The defect formation energy, maximum shift of a host atom and outward shift of the neighbours of 13 bismuth vacancies in crystals that contain bismuth are shown below. They were computed with UPET at the PET-OMat-S level.

| crystal | crystal structure | defect | defect formation energy (eV) | max. shift of a host atom (Å) | mean outward shift of neighbours (Å) |
|---|---|---|---|---|---|
| ScAl2BiO6 | R3 | Bi vacancy, cell of 39 atoms | 4.9 | 0.20 | 0.080 |
| KBiF6 | Ia-3 | Bi vacancy, cell of 31 atoms | 14.5 | 1.09 | -0.449 |
| LaLuPt2Bi2 | R3m | Bi vacancy (10-fold site), cell of 23 atoms | 2.7 | 0.18 | 0.005 |
| MgCuBi | half-Heusler | Bi vacancy, cell of 23 atoms | 2.0 | 0.15 | 0.052 |
| K2AgBi | Cmcm | Bi vacancy, cell of 31 atoms | 1.9 | 0.24 | -0.092 |
| LiBiO3 | R-3 | Bi vacancy, cell of 39 atoms | 9.2 | 0.73 | 0.332 |
| Sr4Bi3 | I-43d | Bi vacancy, cell of 27 atoms | 0.6 | 0.30 | 0.231 |
| GeBi2Te4 | – | Bi vacancy (site 1 of 2), sheet, cell of 27 atoms | 0.9 | 0.67 | -0.092 |
| ZnSnBi2 | R3m | Bi vacancy (next to 3 Sn and 1 Zn), cell of 27 atoms | 1.1 | 0.70 | -0.384 |
| PbBi2Se4 | – | Bi vacancy, sheet, cell of 27 atoms | 2.0 | 1.03 | 0.273 |
| CsBi | P2_1/c | Bi vacancy (site 3 of 4), cell of 31 atoms | 0.1 | 0.24 | 0.173 |
| Bi2SeO2 | I4/mmm | Bi vacancy, cell of 24 atoms | 3.9 | 0.17 | 0.167 |
| BaNaBi | P-62m | Bi vacancy (next to 6 Ba and 3 Na), cell of 26 atoms | 2.7 | 0.07 | 0.035 |

Of the crystals in the table, the Bi vacancy in KBiF6 has the highest defect formation energy, at 14.5 eV. The Bi vacancy in CsBi has the lowest, at 0.1 eV. These crystals show no clear trend in the defect formation energy with the outward shift of the neighbours. The defect energies assume neutral defects. Atoms are exchanged with the pure elements.